Calculated work function and density of states near the Fermi level of films with (0001) faces

The following table brings together 6 films with (0001) faces, with work function and density of states near the Fermi level for each, as calculated with LDA in the program GPAW 26.7.0. The crystal structures used here had previously been brought to equilibrium with r2SCAN.

| crystal | crystal structure | film | work function (eV) | DOS within 0.2 eV of the Fermi level (states/eV per atom) |
|---|---|---|---|---|
| LuAl3(0001) | P6_3/mmc | 9.2 Å | 4.2 | 0.688 |
| In(0001) | hcp | 13.2 Å | 4.1 | 0.487 |
| NbSi2(0001) | P6_422 | 6.6 Å | 4.3 | 0.923 |
| Ag(0001) | P6_3/mmc | 11.7 Å | 4.9 | 0.293 |
| Cu2Sn3(0001) | P6_3/mmc | 18.8 Å | 4.5 | 0.368 |
| HfCu2P2(0001) | P-3m1 | 18.2 Å | 4.8 | 0.150 |

- There is a general trend linking the two properties. Crystals whose work function is larger mostly have a density of states near the Fermi level that is lower.
- NbSi2(0001) and In(0001) go against the tendency: NbSi2(0001) has the larger work function of the two (4.3 eV against 4.1 eV), while its density of states near the Fermi level is higher (0.923 states/eV per atom against 0.487 states/eV per atom).
- Of all the crystals listed, Ag(0001) has the largest work function, namely 4.9 eV, and In(0001) the smallest, namely 4.1 eV.